### Density of states near the Fermi level, outward shift of the neighbours and defect formation energy of silicon vacancies in crystals that contain carbon

The table below gives the density of states near the Fermi level, outward shift of the neighbours and defect formation energy of 12 silicon vacancies in crystals that contain carbon. All values come from PBEsol calculations carried out in VASP.

| crystal | crystal structure | defect | DOS within 0.4 eV of the Fermi level (states/eV per atom) | mean outward shift of neighbours (Å) | defect formation energy (eV) |
|---|---|---|---|---|---|
| Si4GeC | Imm2 | Si vacancy (site 1 of 4), cell of 29 atoms | 0.07 | -0.43 | 0.8 |
| SiC | Imm2 | Si vacancy (site 2 of 3), cell of 29 atoms | 0.13 | 0.27 | 0.3 |
| Si6GeC5 | Cm | Si vacancy (site 4 of 6), cell of 23 atoms | 0.15 | 0.15 | 1.0 |
| Si11C | Cm | Si vacancy (site 2 of 11), cell of 35 atoms | 0.16 | -0.39 | 2.5 |
| Si7C | Amm2 | Si vacancy (site 5 of 5), cell of 31 atoms | 0.20 | -0.52 | 1.3 |
| Si4C | R3m | Si vacancy (site 1 of 8), cell of 29 atoms | 0.20 | -0.48 | 0.2 |
| Si4Ge3C | R3m | Si vacancy (site 1 of 4), cell of 31 atoms | 0.22 | -0.32 | 1.8 |
| Ti3Al3Si2C4 | P3m1 | Si vacancy (site 2 of 2), cell of 47 atoms | 0.27 | 0.01 | 1.0 |
| MoSi3C4 | P3m1 | Si vacancy (site 3 of 3), cell of 31 atoms | 0.28 | 0.17 | 5.7 |
| TaSiC2 | P3m1 | Si vacancy (site 2 of 4), cell of 47 atoms | 0.32 | 0.45 | 6.7 |
| SiPb3C2 | – | Si vacancy, sheet, cell of 23 atoms | 0.36 | 0.11 | 2.2 |
| WSiC2 | P3m1 | Si vacancy (site 1 of 2), cell of 31 atoms | 0.39 | 0.20 | 6.0 |

The density of states near the Fermi level and the defect formation energy largely move together: where the density of states near the Fermi level is higher, the defect formation energy is usually higher too. Compare the Si vacancy in Ti3Al3Si2C4 with the Si vacancy in Si11C. The density of states near the Fermi level of the Si vacancy in Ti3Al3Si2C4 is higher (0.27 states/eV per atom against 0.16 states/eV per atom), while its defect formation energy is lower (1.0 eV against 2.5 eV). The defect formation energy spans a range from 0.2 eV for the Si vacancy in Si4C to 6.7 eV for the Si vacancy in TaSiC2. The calculations treat the defects as neutral and take the pure elements as the source and sink of the exchanged atoms.